**Surface energy, mean nearest-neighbour distance, band gap and ionisation energy for a set of films that contain aluminium**

For 20 films that contain aluminium, surface energy, mean nearest-neighbour distance, band gap and ionisation energy were calculated with VASP 6.6.1 at the r2SCAN level, and the results are collected below.

| crystal | crystal structure | film | surface energy (J/m²) | mean nearest-neighbour distance (Å) | band gap (eV) | ionisation energy (eV) |
|---|---|---|---|---|---|---|
| AlB2N3(010) | Cc | 12.1 Å | 2.38 | 1.5069 | 3.030 | 5.490 |
| ScAl2GaO6(10-10) | P-3m1 | 5.4 Å | 1.18 | 1.8493 | 2.811 | 6.646 |
| ScAlN2(11-20) | P3m1 | 6.7 Å | 1.58 | 1.8866 | 2.623 | 4.475 |
| GaAlN2(100) | Pca2_1 | 5.4 Å | 1.99 | 1.8066 | 2.620 | 5.829 |
| AlCdAsSe(11-20) | R3m | 4.1 Å | 0.45 | 2.4278 | 2.579 | 5.982 |
| AlN(10-10) | P6_3/mmc | 8.6 Å | 2.08 | 1.8779 | 2.378 | 4.926 |
| Al2GaIn2P5(11-20) | R3m | 4.0 Å | 0.66 | 2.3291 | 2.373 | 5.963 |
| AlInAsP(11-20) | P3m1 | 4.1 Å | 0.60 | 2.3731 | 2.325 | 5.881 |
| AlIn2P2N(11-20) | P3m1 | 3.8 Å | 0.62 | 2.1784 | 2.142 | 5.770 |
| Al3GaBiAs3(11-20) | R3m | 4.1 Å | 0.50 | 2.4327 | 1.942 | 5.495 |
| Al4AsP3(010) | Cm | 7.9 Å | 0.98 | 2.3400 | 1.695 | 5.926 |
| AlInTl2Se4(100) | I-42m | 4.0 Å | 0.24 | 2.6756 | 1.396 | 5.866 |
| AlIn2As3(100) | I-4m2 | 8.4 Å | 0.65 | 2.5369 | 1.366 | 5.249 |
| AlGa4As5(010) | Cm | 8.1 Å | 0.74 | 2.4333 | 1.342 | 5.306 |
| InAlN2(11-20) | R3m | 8.3 Å | 1.60 | 1.9117 | 1.125 | 5.234 |
| Al2InP3(11-20) | P3m1 | 6.0 Å | 0.94 | 2.3643 | 0.859 | 5.694 |
| InAlSb2(11-20) | R3m | 11.2 Å | 0.52 | 2.7052 | 0.855 | 4.928 |
| Al2InSb3(010) | Imm2 | 13.3 Å | 0.63 | 2.6903 | 0.843 | 4.941 |
| Al2B3As5(100) | C2 | 4.1 Å | 1.21 | 2.0862 | 0.478 | 4.734 |
| AlGa2Sb2As(11-20) | P3m1 | 6.4 Å | 0.62 | 2.5508 | 0.385 | 5.087 |

Ranked by surface energy, AlB2N3(010) stands at the top with 2.38 J/m² and AlInTl2Se4(100) at the bottom with 0.24 J/m². As a rule, a higher surface energy goes along with a smaller mean nearest-neighbour distance in this table. Against this trend, Al2InSb3(010) has a higher surface energy than AlCdAsSe(11-20) (0.63 J/m² and 0.45 J/m²), but its mean nearest-neighbour distance of 2.6903 Å is larger than the 2.4278 Å of AlCdAsSe(11-20).